**Calculated distance to the site's neighbours and change in volume per atom of point defects in crystals that contain copper**

This table gives distance to the site's neighbours and change in volume per atom for 19 point defects in crystals that contain copper. They were computed in SevenNet 0.13.0 at the SevenNet-l3i5 level.

| crystal | crystal structure | defect | mean distance to neighbours (Å) | change in volume (%) |
|---|---|---|---|---|
| Al2CuO4 | spinel | Ag-doped, cell of 28 atoms | 2.115 | 2.60 |
| Zn2AlCuTe4 | I-42m | Pb-doped, cell of 40 atoms | 2.994 | 2.06 |
| CdCu2SiSe4 | I-4 | 12.5% Mn | 2.512 | 0.98 |
| Na2CuAgO4 | P-1 | N-doped, cell of 24 atoms | 1.934 | 0.80 |
| LaYCuAuO4 | P-6m2 | Ag-doped, cell of 48 atoms | 2.039 | 0.66 |
| Ga2CuAsS2 | I-4m2 | Ge-doped, cell of 30 atoms | 2.453 | 0.61 |
| Cu2PdO4 | I4_1/a | N-doped, cell of 28 atoms | 1.969 | 0.52 |
| BaCu2O2 | I4_1/amd | Co-doped, cell of 30 atoms | 1.837 | 0.48 |
| CoCu2 | I4/mmm | 5.56% Fe | 2.548 | 0.32 |
| AlCuPt2 | P4/mmm | Ga-doped, cell of 32 atoms | 2.730 | 0.27 |
| Cu2AuSn3 | P6_3/mmc | Sb-doped, cell of 36 atoms | 2.811 | 0.10 |
| AlCu3 | P2_1/m | 12.5% Zn | 2.640 | -0.15 |
| MgCu2O3 | Pmmn | C-doped, cell of 48 atoms | 1.964 | -0.36 |
| CuAu5Sn6 | R-3 | 10% Zn | 2.840 | -0.61 |
| Al4CuW | Cmme | Fe-doped, cell of 36 atoms | 2.531 | -0.64 |
| CuBi2 | I4/mcm | Ni-doped, cell of 24 atoms | 2.942 | -0.66 |
| Hf2Al3Cu | R-3m | Fe-doped, cell of 24 atoms | 2.556 | -1.53 |
| Cu2HgGeS4 | Pmn2_1 | Ga-doped, cell of 32 atoms | 2.376 | -1.60 |
| Cr4FeCuS8 | F-43m | 12.5% P | 2.409 | -5.00 |

Here the distance to the site's neighbours shows no consistent relation to the change in volume per atom. At 2.994 Å, the distance to the site's neighbours of Pb-doped Zn2AlCuTe4 is the largest in the table. The smallest is that of Co-doped BaCu2O2, at 1.837 Å. Splitting the table gives a mean distance to the site's neighbours of 1.976 Å for the 6 crystals that contain oxygen and 2.642 Å for all others.